## Ionisation energy, minimum direct gap and electron affinity of films with (11-20) faces

The ionisation energy, minimum direct gap and electron affinity of 7 films with (11-20) faces are collected here. Each value is the result of a calculation with PBE in Quantum ESPRESSO. The structures were relaxed with a different method, r2SCAN, before these calculations.

```
crystal         crystal structure    film  ionisation energy (eV)  minimum direct gap (eV)  electron affinity (eV)
Cs2O(11-20)                  R-3m  10.3 Å                     2.2                    0.825                   1.444
LaCuO2(11-20)                R-3m   3.8 Å                     4.1                    2.412                   1.732
AlTlAsP(11-20)               P3m1  12.3 Å                     4.8                    0.562                   4.254
ZnSiN2(11-20)                P3m1   9.1 Å                     5.0                    1.097                   3.943
CdHgSeS(11-20)                R3m   4.2 Å                     5.6                    1.506                   4.100
NaBiF4(11-20)                R-3m   6.0 Å                     6.2                    3.796                   2.451
CsAsF6(11-20)                 R-3   7.4 Å                     9.2                    5.850                   3.383
```

The minimum direct gap mostly follows the ionisation energy. A higher ionisation energy usually comes with a larger minimum direct gap. Compare ZnSiN2(11-20) with LaCuO2(11-20). With 5.0 eV against 4.1 eV, ZnSiN2(11-20) has the higher ionisation energy. Its minimum direct gap, however, is smaller, at 1.097 eV against 2.412 eV.